### A table of density of states near the Fermi level, distance to the site's neighbours, change in volume per atom and substitution energy for point defects in crystals that contain oxygen

This table collects calculated values for 11 point defects in crystals that contain oxygen. The properties shown are density of states near the Fermi level, distance to the site's neighbours, change in volume per atom and substitution energy, and every value comes from PBEsol calculations in the unnamed code.

| crystal | crystal structure | defect | DOS within 0.4 eV of the Fermi level (states/eV per atom) | mean distance to neighbours (Å) | change in volume (%) | substitution energy (eV) |
|---|---|---|---|---|---|---|
| BaNb4O6 | P4/mmm | Ca-doped, cell of 44 atoms | 0.27 | 2.884 | −0.55 | 1.0 |
| Sr2Ti2Sb2OF2 | I4/mmm | Sn-doped, cell of 36 atoms | 0.34 | 2.879 | 0.29 | 0.8 |
| TiV3O8 | Cmmm | Cl-doped, cell of 24 atoms | 0.43 | 2.336 | 4.61 | 2.4 |
| RuO2 | P4_2/mnm | Br-doped, cell of 24 atoms | 0.65 | 2.288 | 5.47 | 3.8 |
| Sr2RuO4 | I4/mmm | P-doped, cell of 35 atoms | 0.57 | 2.238 | 3.30 | 5.2 |
| Ti4O5 | I4/m | Cd-doped, cell of 36 atoms | 0.41 | 2.202 | 2.31 | 4.7 |
| TiFeO3 | R-3 | Ru-doped, cell of 40 atoms | 0.34 | 2.057 | 0.33 | 1.4 |
| CaCu2O3 | Pmmn | F-doped, cell of 48 atoms | 0.31 | 1.990 | 0.07 | −0.6 |
| CsOs2O6 | Fd-3m | H-doped, cell of 36 atoms | 0.54 | 1.877 | −0.44 | 2.3 |
| Mg2VO4 | spinel | Cr-doped, cell of 28 atoms | 0.36 | 1.810 | −0.30 | 1.7 |
| IrO2 | P4_2/mnm | P-doped, cell of 24 atoms | 0.38 | 1.771 | −3.28 | −1.9 |

Among these crystals, the substitution energy is highest for P-doped Sr2RuO4, where it reaches 5.2 eV. It is lowest for P-doped IrO2, at −1.9 eV. The substitution energy and the density of states near the Fermi level tend to go together here. In most cases, a crystal whose substitution energy is higher also has a density of states near the Fermi level that is higher, although there can be exceptions. One exception is given by Ca-doped BaNb4O6 and P-doped IrO2, with values of substitution energy of 1.0 eV and −1.9 eV and values of density of states near the Fermi level of 0.27 states/eV per atom and 0.38 states/eV per atom. Here the crystal with the higher substitution energy, Ca-doped BaNb4O6, has the lower density of states near the Fermi level.

Each defect is neutral, and its energy is counted for atoms exchanged with the pure elements.